## Results for crystals with the wurtzite structure: band gaps

Using PySCF, the band gaps of 11 crystals with the wurtzite structure were calculated with PBEsol0. The results are tabulated below. The geometries used here were obtained from an earlier relaxation with PBEsol. No calculation is involved in the mean atomic mass, which is fixed by the formula.

| crystal | mean atomic mass (u) | band gap (eV) |
|---|---|---|
| CdTe | 120.0 | 1.90 |
| ZnTe | 96.5 | 2.59 |
| CdSe | 95.7 | 1.93 |
| GaAs | 72.3 | 1.79 |
| AgCl | 71.7 | 2.65 |
| AlAs | 51.0 | 3.04 |
| LiBr | 43.4 | 6.57 |
| GaN | 41.9 | 3.69 |
| AlN | 20.5 | 6.34 |
| SiC | 20.0 | 3.86 |
| BN | 12.4 | 7.22 |

Where the band gap is larger, the mean atomic mass is usually lower. An exception is seen for ZnTe and GaAs: ZnTe has the larger band gap of the two (2.59 eV against 1.79 eV), yet its mean atomic mass is higher (96.5 u against 72.3 u). Averaged over the 3 crystals that contain nitrogen, the band gap is 5.75 eV. The remaining crystals average 3.04 eV. The band gap decreases steadily down the group in the series BN 7.22 eV, AlN 6.34 eV, GaN 3.69 eV, in which only one element is varied. At the top of the range in band gap stands BN with 7.22 eV. At the bottom stands GaAs with 1.79 eV.